**The volume per atom and density of crystals of four elements from calculation**

I calculated the volume per atom and density of 10 crystals of four elements with PBEsol, using VASP, and collect the results in the table below.

<table>
<tr><th>crystal</th><th>volume per atom (Å³)</th><th>density (g/cm³)</th></tr>
<tr><td>Ta2W3MoC6 (Cm)</td><td>10.615</td><td>14.098</td></tr>
<tr><td>MnCrCoRh (P4/mmm)</td><td>12.252</td><td>9.107</td></tr>
<tr><td>EuRh2SiAs (Cmcm)</td><td>16.984</td><td>9.010</td></tr>
<tr><td>Gd2TiAlO6 (Fm-3m)</td><td>10.849</td><td>7.429</td></tr>
<tr><td>ZnTl2GeSe4 (I-42m)</td><td>25.185</td><td>7.110</td></tr>
<tr><td>GaCuHg2S4 (Aem2)</td><td>21.551</td><td>6.383</td></tr>
<tr><td>MgHfIn2Se4 (P-3m1)</td><td>26.435</td><td>5.876</td></tr>
<tr><td>AlInAsP (Cc)</td><td>23.977</td><td>4.288</td></tr>
<tr><td>Cs2GeSnCl6 (P4/mmm)</td><td>30.985</td><td>3.590</td></tr>
<tr><td>SiGePb2O8 (P-4m2)</td><td>25.450</td><td>3.497</td></tr>
</table>

At 30.985 Å³, the volume per atom of Cs2GeSnCl6 is the largest in the table. The smallest volume per atom, 10.615 Å³, belongs to Ta2W3MoC6. On the whole, the volume per atom falls as the density rises: where the density is higher, the volume per atom is mostly smaller. An exception is MnCrCoRh: its density of 9.107 g/cm³ is higher than that of Gd2TiAlO6 (7.429 g/cm³), but its volume per atom is larger, 12.252 Å³ compared with 10.849 Å³. MnCrCoRh occupies more volume per atom than Gd2TiAlO6 and is nevertheless denser. This is because the mean atomic mass of MnCrCoRh, 67 u, exceeds that of Gd2TiAlO6, 49 u, by more than enough to offset the larger volume. Of the crystals in the table, 3 contain germanium. Their volume per atom averages 27.207 Å³, against 17.523 Å³ for all others.